This exercise uses 10 crystals that contain yttrium. Their minimum direct gap and effective hole mass come from calculations with LAK in VASP 6.6.1.

| crystal | structure | minimum direct gap (eV) | hole mass (mₑ) |
|---|---|---|---|
| LuYF6 | P2/m | 7.89 | 2.98 |
| KYHf2O6 | Amm2 | 5.18 | 1.61 |
| LuYAl2O6 | P4/mmm | 4.28 | 0.77 |
| YTaO4 | Cmmm | 3.26 | 2.33 |
| YNbO4 | Cmmm | 2.86 | 2.29 |
| YScGaN3 | P3m1 | 2.40 | 0.69 |
| YGaN2 | P-4m2 | 2.30 | 1.50 |
| YScIn2N4 | Cm | 1.89 | 0.61 |
| YSc2InN4 | P2/m | 1.44 | 0.48 |
| YScN2 | P4/mmm | 0.67 | 0.38 |

- Of all the crystals, LuYF6 has the largest minimum direct gap. It is 7.89 eV. At the other end stands YScN2, with 0.67 eV.
- Sort the crystals by minimum direct gap. The effective hole mass then mostly grows as well. So a larger minimum direct gap tends to mean a larger effective hole mass.
- The trend has exceptions. One is KYHf2O6. Its minimum direct gap is 5.18 eV, above the 3.26 eV of YTaO4. But its effective hole mass, 1.61 mₑ, is smaller than the 2.33 mₑ of YTaO4.
- On average, the minimum direct gap is 1.74 eV for the crystals that contain nitrogen, of which there are 5. It is 4.69 eV for the rest.